The following table covers 10 point defects in crystals that contain zirconium and gives their outward shift of the neighbours, maximum shift of a host atom and defect formation energy as calculated with SevenNet-l3i5 in SevenNet 0.13.0.

```
crystal    crystal structure                                                                              defect  mean outward shift of neighbours (Å)  max. shift of a host atom (Å)  defect formation energy (eV)
ZrHfTi2O8               Pmm2                                   Hf-on-Ti antisite (site 2 of 2), cell of 24 atoms                                  0.08                          0.203                        −1.496
ZrAs                P6_3/mmc                                          As vacancy (site 1 of 2), cell of 31 atoms                                 −0.09                          0.109                         0.559
ZrHf3O8                I-42m                                   Zr-on-Hf antisite (site 1 of 2), cell of 24 atoms                                  0.03                          0.033                         0.611
ZrMn2            cubic Laves                                                 Zr-on-Mn antisite, cell of 24 atoms                                  0.11                          0.113                         1.227
ZrSi2                   Cmcm                                                        Zr vacancy, cell of 29 atoms                                 −0.15                          0.208                         1.979
ZrHfCd2O6                 R3                                           O vacancy (4-fold site), cell of 29 atoms                                 −0.19                          0.615                         3.486
Zr2As3Se                P4mm                                Zr vacancy (next to 8 As and 1 Se), cell of 23 atoms                                 −0.05                          0.095                         3.507
Zr2HfTiO8               C222                           O vacancy (next to 1 Hf, 1 Ti and 1 Zr), cell of 35 atoms                                  0.11                          0.156                         5.564
Zr6C5N                 P-3m1                                          Zr vacancy (site 1 of 3), cell of 35 atoms                                  0.15                          0.165                         6.101
BaZrO3                  Cmmm  O vacancy (site 1 of 2), +1.2% biaxial strain in the (110) plane, cell of 29 atoms                                  0.03                          0.144                         6.394
```

The Zr vacancy in Zr6C5N has the largest outward shift of the neighbours in the table, at 0.15 Å, and the O vacancy in ZrHfCd2O6 the smallest, at −0.19 Å. These results do not tie the outward shift of the neighbours to the defect formation energy in any consistent way. The O vacancy in ZrHfCd2O6 and the Zr vacancy in Zr2As3Se agree closely in defect formation energy at 3.486 eV and 3.507 eV, but their outward shifts of the neighbours of −0.19 Å and −0.05 Å are clearly apart. Defect energies refer to neutral defects, with atoms exchanged with the pure elements.